Crystals of space group I2_12_12_1 that contain phosphorus and their calculated lattice parameter b, formation energy and volume per atom

Listed below are lattice parameter b, formation energy and volume per atom for 9 crystals of space group I2_12_12_1 that contain phosphorus. None of the values is measured, since all come from PET-OMAD-S calculations in UPET.

```json
[
  {"crystal": "CdSnAsP", "b (Å)": 6.02, "formation energy (eV/atom)": -0.084, "volume per atom (Å³)": 26.5},
  {"crystal": "ZnPbAsP", "b (Å)": 5.82, "formation energy (eV/atom)": 0.047, "volume per atom (Å³)": 24.8},
  {"crystal": "GaInAsP", "b (Å)": 5.75, "formation energy (eV/atom)": -0.258, "volume per atom (Å³)": 24.0},
  {"crystal": "ZnSnAsP", "b (Å)": 5.74, "formation energy (eV/atom)": -0.162, "volume per atom (Å³)": 23.6},
  {"crystal": "MgGeAsP", "b (Å)": 5.91, "formation energy (eV/atom)": -0.260, "volume per atom (Å³)": 23.2},
  {"crystal": "CdAsP", "b (Å)": 7.53, "formation energy (eV/atom)": -0.053, "volume per atom (Å³)": 23.2},
  {"crystal": "AlGaAsP", "b (Å)": 5.56, "formation energy (eV/atom)": -0.423, "volume per atom (Å³)": 21.5},
  {"crystal": "ZnGeAsP", "b (Å)": 5.56, "formation energy (eV/atom)": -0.161, "volume per atom (Å³)": 21.0},
  {"crystal": "ZnSiAsP", "b (Å)": 5.49, "formation energy (eV/atom)": -0.236, "volume per atom (Å³)": 20.0}
]
```

The data show a tendency for the lattice parameter b and the volume per atom to move together. A crystal with a larger lattice parameter b mostly has a larger volume per atom. A counterexample is found in CdAsP and ZnPbAsP. With 7.53 Å against 5.82 Å, CdAsP has the larger lattice parameter b. With 23.2 Å³ against 24.8 Å³, its volume per atom is still smaller than that of ZnPbAsP. A single element is replaced by the next one down its group in the series ZnSiAsP 5.49 Å, ZnGeAsP 5.56 Å, ZnSnAsP 5.74 Å, ZnPbAsP 5.82 Å. Each replacement raises the lattice parameter b. At 7.53 Å, the lattice parameter b of CdAsP is the largest in the set. At 5.49 Å, that of ZnSiAsP is the smallest. These calculations leave open whether each crystal can be prepared. A number of them exist only on paper.